### Calculated degree of spin polarisation near the Fermi level and net spin moment per atom of crystals of three elements

For 15 crystals of three elements, the degree of spin polarisation near the Fermi level and net spin moment per atom were calculated with r2SCAN+rVV10 using the unnamed code, and the values are given below.

| crystal | degree of spin polarisation (%) | net moment per atom (μB) |
|---|---|---|
| NbReS4 (P-6m2) | 15 | 0.060 |
| Co2Pd4Si3 (Amm2) | 43 | 0.228 |
| NiAgO2 (R-3m) | 100 | 0.250 |
| BaNi3O4 (Cmmm) | 100 | 0.250 |
| ZrCoH3 (Cmcm) | 51 | 0.276 |
| PrNi2Sb2 (I4/mmm) | 68 | 0.499 |
| CrCuBr4 (P2/m) | 99 | 0.500 |
| NiRuGe (P4/nmm) | 45 | 0.549 |
| AlCo2Mo (Heusler) | 94 | 0.742 |
| TiMnRh2 (Heusler) | 20 | 1.231 |
| FeCo3Ge (Cmcm) | 38 | 1.513 |
| MnCo5Ni2 (I4/mmm) | 52 | 1.754 |
| Fe4Co3Pd (Im-3m) | 61 | 2.278 |
| Fe4Co3Ni (Im-3m) | 66 | 2.286 |
| Fe4Co3Pt (Im-3m) | 62 | 2.301 |

No monotonic trend of the degree of spin polarisation near the Fermi level is found down the group in the series Fe4Co3Ni 66 %, Fe4Co3Pd 61 %, Fe4Co3Pt 62 %. No clear relation between the degree of spin polarisation near the Fermi level and the net spin moment per atom is seen in this table. A clear difference in net spin moment per atom is found between ZrCoH3 (0.276 μB) and MnCo5Ni2 (1.754 μB), despite a nearly identical degree of spin polarisation near the Fermi level of 51 % and 52 %.